**Density of states near the Fermi level and Fermi velocity, crystals that contain silicon**

Density of states near the Fermi level and Fermi velocity were calculated for 10 crystals that contain silicon with r2SCAN+rVV10 in VASP and are collected below. Structures relaxed beforehand with PBE.

```json
[
  {"crystal": "Zr2Si (R-3m)", "DOS within 0.2 eV of the Fermi level (states/eV per atom)": 0.398, "mean Fermi velocity (×10⁵ m/s)": 2.964},
  {"crystal": "Hf2Si (R-3m)", "DOS within 0.2 eV of the Fermi level (states/eV per atom)": 0.387, "mean Fermi velocity (×10⁵ m/s)": 3.264},
  {"crystal": "SiSn (P-3m1)", "DOS within 0.2 eV of the Fermi level (states/eV per atom)": 0.267, "mean Fermi velocity (×10⁵ m/s)": 4.356},
  {"crystal": "ZrTiSi2 (Pmm2)", "DOS within 0.2 eV of the Fermi level (states/eV per atom)": 0.471, "mean Fermi velocity (×10⁵ m/s)": 4.558},
  {"crystal": "TaNbSiC (R3m)", "DOS within 0.2 eV of the Fermi level (states/eV per atom)": 0.651, "mean Fermi velocity (×10⁵ m/s)": 5.145},
  {"crystal": "Ta2SiC (R-3m)", "DOS within 0.2 eV of the Fermi level (states/eV per atom)": 0.640, "mean Fermi velocity (×10⁵ m/s)": 5.280},
  {"crystal": "Ta2Si (antifluorite)", "DOS within 0.2 eV of the Fermi level (states/eV per atom)": 0.568, "mean Fermi velocity (×10⁵ m/s)": 6.252},
  {"crystal": "TaSi (I-4m2)", "DOS within 0.2 eV of the Fermi level (states/eV per atom)": 0.480, "mean Fermi velocity (×10⁵ m/s)": 6.859},
  {"crystal": "TaNbSi2 (Amm2)", "DOS within 0.2 eV of the Fermi level (states/eV per atom)": 0.353, "mean Fermi velocity (×10⁵ m/s)": 7.317},
  {"crystal": "GaSi (I-4m2)", "DOS within 0.2 eV of the Fermi level (states/eV per atom)": 0.422, "mean Fermi velocity (×10⁵ m/s)": 11.532}
]
```

Density of states near the Fermi level and Fermi velocity show no consistent trend here. GaSi has the highest Fermi velocity in the table, 11.532 ×10⁵ m/s. Zr2Si has the lowest, 2.964 ×10⁵ m/s.